For 7 crystals of space group Cmmm we have calculated the density and Debye temperature with LDA, using Quantum ESPRESSO, and the results are collected in the following table.

```json
[
  {"crystal": "TaSi", "density (g/cm³)": 11.52, "elastic Debye temperature (K)": 385.62},
  {"crystal": "SrLaCu4Si4", "density (g/cm³)": 6.07, "elastic Debye temperature (K)": 440.95},
  {"crystal": "TiSi", "density (g/cm³)": 4.58, "elastic Debye temperature (K)": 519.70},
  {"crystal": "ScAlIn2N4", "density (g/cm³)": 6.78, "elastic Debye temperature (K)": 636.81},
  {"crystal": "Y2ScAlN4", "density (g/cm³)": 5.23, "elastic Debye temperature (K)": 704.12},
  {"crystal": "ScAlGa2N4", "density (g/cm³)": 5.94, "elastic Debye temperature (K)": 814.40},
  {"crystal": "TiSiO4", "density (g/cm³)": 4.35, "elastic Debye temperature (K)": 953.88}
]
```

- In the table, TiSiO4 has the highest Debye temperature and TaSi the lowest, with values of 953.88 K and 385.62 K respectively.
- On the whole, crystals with a higher density tend to have a lower Debye temperature, although the trend is not without exceptions.
- Looking closely, ScAlGa2N4 and TiSi do not fit the pattern. The density is 5.94 g/cm³ for ScAlGa2N4 and 4.58 g/cm³ for TiSi, while the Debye temperature is 814.40 K for ScAlGa2N4 and 519.70 K for TiSi, so the Debye temperature of ScAlGa2N4 is higher.

Calculations of this kind do not tell us whether all of these crystals can actually be made, and some of them exist only on paper.